Calculations with LDA in CP2K 2026.2 gave ionisation energy and minimum direct gap for 8 films that contain gallium, as tabulated below. Crystal structures were relaxed beforehand with PBEsol.

| crystal | crystal structure | film | ionisation energy (eV) | minimum direct gap (eV) |
|---|---|---|---|---|
| GaSb(10-10) | wurtzite | 11.2 Å | 4.6 | 0.601 |
| VGaC2(11-20) | P6_3mc | 4.9 Å | 4.7 | 0.438 |
| Ga3Bi2P(100) | Imm2 | 4.2 Å | 4.9 | 1.293 |
| Ga3AlAs4(11-20) | R3m | 6.0 Å | 5.1 | 0.456 |
| GaInN2(010) | Cm | 10.1 Å | 5.9 | 0.865 |
| GaAlN2(11-20) | P3m1 | 6.3 Å | 6.1 | 2.255 |
| GaN(110) | zinc blende | 6.4 Å | 6.1 | 1.733 |
| AlGaO3(0001) | R-3 | 17.7 Å | 7.0 | 3.733 |

The table shows a tendency for ionisation energy to be higher where minimum direct gap is larger. An exception: GaSb(10-10) has a minimum direct gap of 0.601 eV against 0.438 eV for VGaC2(11-20), so the larger value, but an ionisation energy of 4.6 eV against 4.7 eV, which is lower.

Of the crystals, 3 contain aluminium. Their minimum direct gap averages 2.148 eV, against 0.986 eV for the remainder. The largest minimum direct gap in the table belongs to AlGaO3(0001) at 3.733 eV, the smallest to VGaC2(11-20) at 0.438 eV.